Calculations with MS2 in GPAW 26.7.0 gave the band gaps shown here. The table contains 10 crystals of three elements. The structures used here come from an earlier relaxation with r2SCAN. The column with the mean atomic mass comes from the formula alone.

```
crystal             band gap (eV)  mean atomic mass (u)
CsAu3S2 (P-3m1)               2.1                 131.3
Cd3TeS2 (Cmc2_1)              1.3                  88.2
YAl5N6 (P4/mmm)               0.9                  25.7
Al4SbP3 (Amm2)                0.7                  40.3
ScAl3C3 (P6_3/mmc)            0.3                  23.1
TaVCo6 (P-6m2)                0.0                  73.2
AlCuAg (P3m1)                 0.0                  66.1
WMoC2 (Pmm2)                  0.0                  76.0
W3Si4Ge2 (Fmm2)               0.0                  89.9
ZnCdO2 (P-6m2)                0.0                  52.4
```

The mean atomic mass and the band gap show no clear relation in this table. Cd3TeS2 and W3Si4Ge2 agree closely in mean atomic mass, with 88.2 u and 89.9 u. They differ clearly in band gap, with 1.3 eV and 0.0 eV.